## Crystals with the half-Heusler structure that contain antimony: Poisson's ratio, effective hole mass, lattice parameter a and shear modulus

The table lists 8 crystals with the half-Heusler structure that contain antimony. For each crystal it gives the Poisson's ratio, effective hole mass, lattice parameter a and shear modulus. All values were calculated with PBEsol in Quantum ESPRESSO 7.5.

| crystal | Poisson's ratio | hole mass (mₑ) | a (Å) | shear modulus (GPa) |
|---|---|---|---|---|
| YNiSb | 0.2454 | 0.3 | 6.270 | 63 |
| ZrCoSb | 0.2614 | 1.2 | 6.025 | 86 |
| HfIrSb | 0.3057 | 0.3 | 6.276 | 75 |
| ScPtSb | 0.2978 | 0.2 | 6.307 | 59 |
| TaFeSb | 0.2860 | 0.9 | 5.885 | 96 |
| TiIrSb | 0.3282 | 0.6 | 6.106 | 67 |
| YPtSb | 0.2928 | 0.1 | 6.525 | 53 |
| ZrIrSb | 0.3036 | 0.4 | 6.290 | 74 |

Of all crystals here, ZrCoSb has the largest effective hole mass. Its value is 1.2 mₑ. The smallest effective hole mass is that of YPtSb, at 0.1 mₑ. The effective hole mass mostly falls as the lattice parameter a grows. A few crystals may break this pattern. ZrIrSb and YNiSb go against this tendency. ZrIrSb has the larger lattice parameter a, 6.290 Å against 6.270 Å. Yet its effective hole mass is larger, 0.4 mₑ against 0.3 mₑ. The series TiIrSb 0.6 mₑ, ZrIrSb 0.4 mₑ, HfIrSb 0.3 mₑ replaces one element by the next in its group. Each step lowers the effective hole mass.